This table gives the lattice parameter a, elastic constant C44 and Young's modulus of 11 crystals of the CsCl type as calculated with PET-OMat-S in UPET 0.3.1. Mean atomic masses were worked out from the formulas and do not depend on the method of calculation.

```
crystal  mean atomic mass (u)   a (Å)  C44 (GPa)  Young's modulus (GPa)
VMn                        53  2.8727       90.5                  294.7
TiMo                       72  3.1603        1.8                   19.7
CaCd                       76  3.8510       24.4                   39.9
ZrZn                       78  3.3400       66.0                  102.6
InNi                       87  3.1474       57.3                  104.6
CoSn                       89  3.1548       16.8                   49.0
ZrRu                       96  3.2708       60.9                  211.1
ErZn                      116  3.5355       40.8                   83.1
HfPd                      142  3.3228       37.5                   53.5
AgPb                      158  3.6595       12.9                   16.6
InPb                      161  3.9139       16.1                   17.9
```

As a rule, where the elastic constant C44 is higher, the Young's modulus is higher too. CaCd and CoSn go against this tendency: CaCd has the higher elastic constant C44 (24.4 GPa against 16.8 GPa), yet its Young's modulus is lower, 39.9 GPa against 49.0 GPa. No crystal here exceeds VMn in Young's modulus, which reaches 294.7 GPa, and none falls below AgPb, which comes to 16.6 GPa.